**Results for crystals of space group Cmcm that contain copper: volume per atom, formation energy and density**

The table below gives the volume per atom, formation energy and density of 14 crystals of space group Cmcm that contain copper, as calculated with r2SCAN+rVV10 in the unnamed plane-wave code.

```
crystal    volume per atom (Å³)  formation energy (eV/atom)  density (g/cm³)
KY2CuS4                  22.400                      -2.011            3.787
RbY2CuS4                 23.049                      -2.006            4.098
CsY2CuS4                 23.934                      -1.995            4.358
NaY2CuS4                 21.282                      -1.949            3.829
Y2TlCuS4                 22.619                      -1.765            5.267
SrCuSO                   18.628                      -1.602            4.440
SrCuSeO                  20.009                      -1.473            5.107
Al3NiCuRh                12.858                      -0.499            6.588
Al3NiCuIr                12.980                      -0.465            8.430
Al3NiCuRu                12.820                      -0.368            6.568
ScZnCu                   15.811                      -0.336            6.087
Al3CoNiCu                12.091                      -0.288            6.000
CuO2                      9.435                      -0.155            5.605
ZrCu                     17.214                      -0.139            7.465
```

The volume per atom ranges from 9.435 Å³ for CuO2 to 23.934 Å³ for CsY2CuS4. Where the volume per atom is larger, the formation energy is mostly lower.

Against this tendency, ZrCu has a larger volume per atom than Al3NiCuRu (17.214 Å³ against 12.820 Å³) and still a higher formation energy (-0.139 eV/atom against -0.368 eV/atom). CsY2CuS4 and KY2CuS4 also depart from the tendency. Of the two, the larger volume per atom belongs to CsY2CuS4 (23.934 Å³ versus 22.400 Å³), whereas the formation energy of CsY2CuS4, -1.995 eV/atom, is higher than the -2.011 eV/atom of KY2CuS4. When one element is exchanged for heavier members of the same group, as in NaY2CuS4 21.282 Å³, KY2CuS4 22.400 Å³, RbY2CuS4 23.049 Å³, CsY2CuS4 23.934 Å³, the volume per atom rises at each step.